Comparison of crystals that contain indium by density of states near the Fermi level, bulk modulus, minimum optical phonon frequency and density

Listed are 15 crystals that contain indium together with their density of states near the Fermi level, bulk modulus, minimum optical phonon frequency and density. The numbers come from calculations with PBEsol, run in VASP.

```
crystal           DOS within 0.2 eV of the Fermi level (states/eV per atom)  bulk modulus (GPa)  min. optical phonon at Γ (cm⁻¹)  density (g/cm³)
Li3In (Fm-3m)                                                         0.392                26.5                            202.7            3.176
Li2InNi (F-43m)                                                       0.461                64.2                            160.6            5.424
Li2InAg (F-43m)                                                       0.318                51.0                            126.9            5.768
Li2InCd (F-43m)                                                       0.252                41.8                            124.2            5.420
YInCu2 (Heusler)                                                      0.342                97.3                            107.7            7.857
ZrZn2In (P4/mmm)                                                      0.343               104.8                            105.8            7.901
InBAsN (R3m)                                                          0.039               121.0                            104.0            6.014
Sc2InCo (P4/mmm)                                                      0.513                85.8                            103.1            5.998
In2CuAg (P-3m1)                                                       0.425                76.5                            102.3            8.264
InAuO2 (R-3m)                                                         0.174               135.7                             96.0            9.731
LiInPtSn (F-43m)                                                      0.269                96.7                             93.4           10.158
In2Ni6C (Fm-3m)                                                       0.655               183.5                             93.1            9.372
InAu2 (I4/mmm)                                                        0.325               114.6                             84.0           15.051
Lu3InP (Pm-3m)                                                        0.363                72.1                             55.5            8.732
In4Cu (Ccce)                                                          0.354                54.1                             35.3            7.678
```

The highest minimum optical phonon frequency in the table belongs to Li3In, at 202.7 cm⁻¹. At the other end, In4Cu has the lowest minimum optical phonon frequency, at 35.3 cm⁻¹. Crystals with a higher minimum optical phonon frequency tend to have a lower density, though the trend has exceptions. A case that breaks the pattern is InAuO2. Its minimum optical phonon frequency of 96.0 cm⁻¹ is higher than the 35.3 cm⁻¹ of In4Cu, and yet its density, at 9.731 g/cm³, is higher than the 7.678 g/cm³ of In4Cu. A mean minimum optical phonon frequency of 141.6 cm⁻¹ is found for the 5 crystals that contain lithium, against 88.7 cm⁻¹ for the remaining ones.